For 10 antimony-doped crystals we computed the change in volume per atom and substitution energy with PBE in VASP 6.6.1, and the results are collected in the table.

```
crystal     crystal structure                                                               defect  change in volume (%)  substitution energy (eV)
CdPbTeSe                  R3m                                           Sb-doped, cell of 28 atoms                −0.422                     1.243
Au4PbBi                 I-4m2  Sb-doped, −0.8% biaxial strain in the (001) plane, cell of 24 atoms                −0.331                     0.272
In2AsP                  P-4m2                                           Sb-doped, cell of 32 atoms                 1.363                     0.459
AlGa2InAs4                R3m                                           Sb-doped, cell of 32 atoms                 1.572                     0.490
MgZn2HgS4                P3m1                                           Sb-doped, cell of 32 atoms                 1.881                     1.802
Be2SiGeAs4                I-4                                           Sb-doped, cell of 40 atoms                 1.945                     1.529
LiPtF6                    R-3                                           Sb-doped, cell of 32 atoms                 2.139                    −6.478
Mg2Ge            antifluorite                                           Sb-doped, cell of 24 atoms                 2.437                     0.085
Pt2Ge                   P-62m                                           Sb-doped, cell of 27 atoms                 2.604                     0.679
Co4SiGe3                   R3                                           Sb-doped, cell of 32 atoms                 2.750                     1.784
```

Sorted from the highest substitution energy to the lowest substitution energy, the list starts with Sb-doped MgZn2HgS4 at 1.802 eV and ends with Sb-doped LiPtF6 at −6.478 eV. For this set of crystals there is no obvious connection between the substitution energy and the change in volume per atom. We treat the defects as neutral, and the defect energies assume that atoms are exchanged with the pure elements.